# Overview of electron affinity and band gap in films that contain fluorine

This table collects calculated electron affinity and band gap for 13 films that contain fluorine, obtained with PBE in VASP 6.6.1. The crystal structures were relaxed beforehand with a different method, PBEsol.

| crystal | crystal structure | film | electron affinity (eV) | band gap (eV) |
|---|---|---|---|---|
| LaOF(11-20) | R-3m | 6.0 Å | 1.153 | 3.4 |
| SrF2(110) | fluorite | 10.2 Å | 0.932 | 5.5 |
| AgHF2(11-20) | R-3m | 9.3 Å | 3.984 | 1.8 |
| SnF2(001) | P4_12_12 | 10.3 Å | 2.499 | 2.9 |
| Si2Ge2F(010) | – | 13 Å, H-capped, F at the surface | 6.394 | 0.3 |
| CaHgF4(010) | Cmmm | 11.1 Å | 5.134 | 1.9 |
| KF(110) | – | 11 Å, K at the surface | 0.897 | 4.7 |
| ZnF2(110) | rutile | 13.3 Å | 5.095 | 3.1 |
| CaCdF4(11-20) | R-3m | 7.6 Å | 2.901 | 4.1 |
| SrPbF4(110) | – | 8 Å, Pb at the surface | 1.712 | 4.4 |
| CaF2(010) | Pnma | 7.1 Å | 1.269 | 6.6 |
| Li3Al3Br2F10(110) | – | 9 Å, Br at the surface | 2.708 | 4.6 |
| CaHF(110) | half-Heusler | 11.5 Å | 0.959 | 3.9 |

The band gap generally runs against the electron affinity: a larger electron affinity mostly comes with a smaller band gap. Against this tendency, Li3Al3Br2F10(110) combines a larger electron affinity than LaOF(11-20) (2.708 eV against 1.153 eV) with a band gap that is larger (4.6 eV against 3.4 eV). The largest band gap in the table belongs to CaF2(010) (6.6 eV), the smallest to Si2Ge2F(010) (0.3 eV).